This entry gives density, volume per atom and formation energy for 8 crystals of space group Im-3m that contain copper. The values come from MACE-MPA-0 calculations in MACE. Mean atomic mass does not depend on the calculations. The formula fixes it.

| crystal | density (g/cm³) | volume per atom (Å³) | formation energy (eV/atom) | mean atomic mass (u) |
|---|---|---|---|---|
| Sc4Al3Cu | 3.56 | 18.9 | -0.398 | 40.54 |
| Al4Ni3Cu | 5.89 | 12.2 | -0.553 | 43.44 |
| Al4NiCu3 | 5.81 | 12.8 | -0.294 | 44.66 |
| Sc4AlCu3 | 4.67 | 17.7 | -0.308 | 49.68 |
| V7Cu | 6.67 | 13.1 | 0.044 | 52.52 |
| Ti3AlCu4 | 6.19 | 14.2 | -0.082 | 53.10 |
| Ca3Cu8 | 5.48 | 17.3 | -0.119 | 57.15 |
| NiCu7 | 8.77 | 11.9 | 0.040 | 62.94 |

Volume per atom and density tend to move in opposite directions. Where the volume per atom is larger, the density is mostly lower. Compare V7Cu with Al4Ni3Cu. V7Cu has the larger volume per atom (13.1 Å³ against 12.2 Å³), but its density is higher (6.67 g/cm³ against 5.89 g/cm³). V7Cu: more volume per atom than Al4Ni3Cu, yet denser. Cause: mean atomic mass 52.52 u against 43.44 u.